Calculations with PBEsol in GPAW gave distance to the site's neighbours, maximum gap near the Fermi level and change in volume per atom for 11 point defects in crystals that contain gallium, as tabulated below.

| crystal | crystal structure | defect | mean distance to neighbours (Å) | max. gap near the Fermi level (eV) | change in volume (%) |
|---|---|---|---|---|---|
| AlGaAg2Se4 | I-4 | Sn-doped, cell of 32 atoms | 2.68 | 0.22 | 2.46 |
| AlGa4As5 | R3m | Ge-doped, cell of 30 atoms | 2.51 | 0.22 | 0.91 |
| GaInS3 | R32 | 12.5% Ge | 2.52 | 0.26 | 0.77 |
| Ga2Se3 | Cc | 25% Ge | 2.52 | 0.41 | 3.38 |
| AlGaIn2As4 | I-4 | Be-doped, cell of 32 atoms | 2.28 | 0.47 | -1.85 |
| GaAs | I-4m2 | Zn-doped, −3% biaxial strain in the (001) plane, cell of 32 atoms | 2.39 | 0.51 | -0.15 |
| AlGa2As3 | Cmc2_1 | Si-doped, cell of 24 atoms | 2.42 | 0.65 | -0.03 |
| GaAlAs2 | P-4m2 | In-doped, cell of 32 atoms | 2.60 | 0.96 | 1.21 |
| Al4GaAs5 | Imm2 | S-doped, cell of 30 atoms | 2.46 | 1.32 | -0.76 |
| LiGaTe2 | I-42d | Cd-doped, cell of 40 atoms | 2.78 | 1.71 | 0.47 |
| NaGaH4 | Cmcm | Li-doped, cell of 36 atoms | 2.29 | 4.28 | -3.47 |

At the top of the change in volume per atom range is Ga2Se3 with 25% Ge with 3.38 %. At the bottom is Li-doped NaGaH4 with -3.47 %. Crystals with a larger change in volume per atom mostly have a larger distance to the site's neighbours as well. Ga2Se3 with 25% Ge and Cd-doped LiGaTe2 run against this tendency. Ga2Se3 with 25% Ge has the larger change in volume per atom, 3.38 % against 0.47 %, yet its distance to the site's neighbours is smaller: 2.52 Å against 2.78 Å.